This table lists the electron affinity and minimum direct gap of 10 films that contain magnesium. The values were calculated with HSE06 in VASP 6.6.1. The structures used here come from an earlier relaxation with PBEsol.

\begin{tabular}{lrrrr}
\hline
crystal & crystal structure & film & electron affinity (eV) & minimum direct gap (eV) \\
\hline
MgF2(110) & – & 10 Å, F at the surface & 2.35 & 8.0 \\
MgO(001) & rock salt & 8.4 Å & 1.41 & 4.9 \\
Mg5Se2S3(010) & Cm & 4.1 Å & 2.93 & 4.3 \\
Mg5SeS4(11-20) & R3m & 6.0 Å & 2.77 & 3.9 \\
MgZnO2(11-20) & P3m1 & 9.8 Å & 3.14 & 3.8 \\
MgZnCd2S4(11-20) & P3m1 & 10.0 Å & 3.49 & 3.2 \\
MgS2(11-20) & R-3m & 3.9 Å & 3.46 & 3.1 \\
Mg2ZnCdO4(11-20) & P3m1 & 8.3 Å & 3.56 & 3.1 \\
MgCdSe2(11-20) & R3m & 8.5 Å & 3.68 & 2.9 \\
Mg3ZnO4(11-20) & R-3m & 4.5 Å & 3.17 & 2.1 \\
\hline
\end{tabular}

The electron affinity ranges from 1.41 eV for MgO(001) to 3.68 eV for MgCdSe2(11-20). In most cases, a larger electron affinity goes with a smaller minimum direct gap.

Comparing Mg2ZnCdO4(11-20) and Mg3ZnO4(11-20) shows an exception. The electron affinity is larger for Mg2ZnCdO4(11-20) (3.56 eV) than for Mg3ZnO4(11-20) (3.17 eV). The minimum direct gap, however, is larger for Mg2ZnCdO4(11-20) (3.1 eV) than for Mg3ZnO4(11-20) (2.1 eV). The mean electron affinity differs between two groups. It is 3.58 eV for the 3 crystals that contain cadmium. It is 2.75 eV for the others.